Formation energies for crystals of the WC type

This table collects calculated formation energies for 8 crystals of the WC type, obtained with RPA@r2SCAN as implemented in VASP. Before these calculations, all structures had been relaxed with r2SCAN. Mean atomic masses were obtained from the formulas, not from the calculations.

```
crystal  mean atomic mass (u)  formation energy (eV/atom)
TiC                        30                     -0.1969
NbC                        52                     -0.2053
MoN                        55                     -0.2941
InP                        73                      0.1344
TiTe                       88                     -0.7415
TaC                        96                     -0.2825
TaN                        97                     -1.2621
HfTe                      153                     -0.7583
```

Across the table, formation energy and mean atomic mass tend to move in opposite directions: where the formation energy is higher, the mean atomic mass is mostly lower. This does not hold for InP and NbC. The formation energy of InP is higher (0.1344 eV/atom against -0.2053 eV/atom), while its mean atomic mass is higher (73 u against 52 u). At 0.1344 eV/atom, the formation energy of InP is the highest in the table, while TaN has the lowest, -1.2621 eV/atom.